The table lists the lattice parameter a and density of 14 crystals of the CsCl type, which we calculate with PBE in VASP. We take the mean atomic mass from the formula, so it does not depend on the calculations.

| crystal | mean atomic mass (u) | a (Å) | density (g/cm³) |
|---|---|---|---|
| TlW | 194.1 | 3.365 | 16.91 |
| BaTe | 132.5 | 4.264 | 5.67 |
| LaAg | 123.4 | 3.829 | 7.30 |
| CaHg | 120.3 | 3.803 | 7.27 |
| GeI | 99.8 | 3.780 | 6.13 |
| LaBe | 74.0 | 3.593 | 5.30 |
| GaGe | 71.2 | 3.369 | 6.18 |
| SrV | 69.3 | 3.990 | 3.62 |
| LiAg | 57.4 | 3.191 | 5.87 |
| BeAs | 42.0 | 3.042 | 4.95 |
| MnSi | 41.5 | 2.795 | 6.31 |
| TiB | 29.3 | 2.787 | 4.50 |
| LiV | 28.9 | 2.970 | 3.67 |
| SiN | 21.0 | 2.614 | 3.92 |

The lattice parameter a ranges from 2.614 Å for SiN to 4.264 Å for BaTe. Crystals with a higher mean atomic mass tend to have a larger lattice parameter a as well, although the trend is not strict. Compared with SrV, TlW has a higher mean atomic mass (194.1 u against 69.3 u) but a smaller lattice parameter a (3.365 Å against 3.990 Å), contrary to the trend.